Calculations with r2SCAN in VASP 6.6.1 were carried out for 7 crystals that contain niobium, and the resulting volume per atom and formation energy are collected in the table.

```
crystal,structure,volume per atom (Å³),formation energy (eV/atom)
Ta5NbN6,Cm,11.428,-1.3748
Zr3NbO8,Pmm2,11.143,-3.4679
KNaTaNbO6,Pmmm,12.692,-2.8590
BaSr2Nb3O9,P-3m1,13.375,-3.1501
TaNbRu6,P4/mmm,14.558,-0.1762
TaNb2C3,C2/m,11.187,-0.6008
Ta2NbN3,R32,10.830,-1.3634
```

Of all entries, TaNbRu6 has the largest volume per atom, at 14.558 Å³, while Ta2NbN3 has the smallest volume per atom, at 10.830 Å³. In this set of crystals, volume per atom and formation energy do not appear to be related in any clear way. Similar volume per atom does not mean similar formation energy here: Zr3NbO8 and TaNb2C3 are at 11.143 Å³ and 11.187 Å³ in volume per atom, but at −3.4679 eV/atom and −0.6008 eV/atom in formation energy.